Computed values of formation energy and net spin moment per atom: crystals of space group R3m that contain nickel

Calculations with PBE in VASP gave the formation energy and net spin moment per atom shown here for 11 crystals of space group R3m that contain nickel.

| crystal | formation energy (eV/atom) | net moment per atom (μB) |
|---|---|---|
| Mg4NiPt4Sn6 | -0.570 | 0.00 |
| YCoNi2 | -0.310 | 0.07 |
| La2MgNi9 | -0.296 | 0.13 |
| Ti5Fe3NiSb4 | -0.421 | 0.15 |
| Ni2Pd2Pt3 | 0.015 | 0.38 |
| CoNi2Cu2 | 0.033 | 0.52 |
| La2ZrCo10Ni6 | -0.124 | 0.76 |
| Mn2NiAuSb2 | -0.089 | 1.49 |
| Mn2NiAuAs2 | -0.067 | 1.50 |
| Mn2NiAuBi2 | 0.087 | 1.50 |
| Fe2Co2Ni | 0.040 | 1.80 |

Of all entries, Fe2Co2Ni has the largest net spin moment per atom, 1.80 μB, and Mg4NiPt4Sn6 the smallest net spin moment per atom, 0.00 μB. Where the net spin moment per atom is larger, the formation energy is mostly higher as well. An exception is La2ZrCo10Ni6: its net spin moment per atom is larger than that of Ni2Pd2Pt3 (0.76 μB against 0.38 μB), but its formation energy is lower (-0.124 eV/atom against 0.015 eV/atom). The series Mn2NiAuAs2 1.50 μB, Mn2NiAuSb2 1.49 μB, Mn2NiAuBi2 1.50 μB shows no steady trend of net spin moment per atom with the varied element. Splitting the table into the 3 crystals that contain gold and the rest gives a mean net spin moment per atom of 1.50 μB for the first group and 0.48 μB for the second.